Degree of spin polarisation near the Fermi level, density of states near the Fermi level and maximum atomic spin moment for a set of crystals of space group Fm-3m

Calculations with LDA in GPAW gave the degree of spin polarisation near the Fermi level, density of states near the Fermi level and maximum atomic spin moment of 14 crystals of space group Fm-3m, which are listed here. The geometries used here had been relaxed with PBEsol. The column of mean atomic mass follows from composition alone.

| crystal | degree of spin polarisation (%) | DOS within 0.2 eV of the Fermi level (states/eV per atom) | mean atomic mass (u) | max. spin moment of an atom (μB) |
|---|---|---|---|---|
| AlCo3 | 65.2 | 1.3 | 51 | 1.6 |
| Rb3CeF6 | 96.2 | 1.1 | 51 | 0.8 |
| MnFeNi6 | 21.0 | 0.9 | 58 | 2.9 |
| La2MnNiS6 | 12.7 | 0.3 | 58 | 2.8 |
| TiCoBi2O6 | 28.6 | 0.4 | 62 | 0.4 |
| Cs2MoCl6 | 100.0 | 0.7 | 64 | 1.5 |
| FeNi6Pt | 66.1 | 1.2 | 75 | 2.9 |
| Sr2CrFeSe6 | 13.6 | 0.9 | 76 | 2.6 |
| CoNi6Pt | 75.1 | 1.6 | 76 | 1.8 |
| Sr2FeMoSe6 | 1.1 | 0.9 | 80 | 2.6 |
| AlRu3 | 5.9 | 1.2 | 83 | 0.5 |
| CeTl3F6 | 79.5 | 1.1 | 87 | 0.6 |
| Sr2FeWSe6 | 9.8 | 0.8 | 89 | 2.8 |
| GaRu3 | 2.2 | 1.1 | 93 | 0.7 |

The density of states near the Fermi level varies without clear dependence on the degree of spin polarisation near the Fermi level in this table.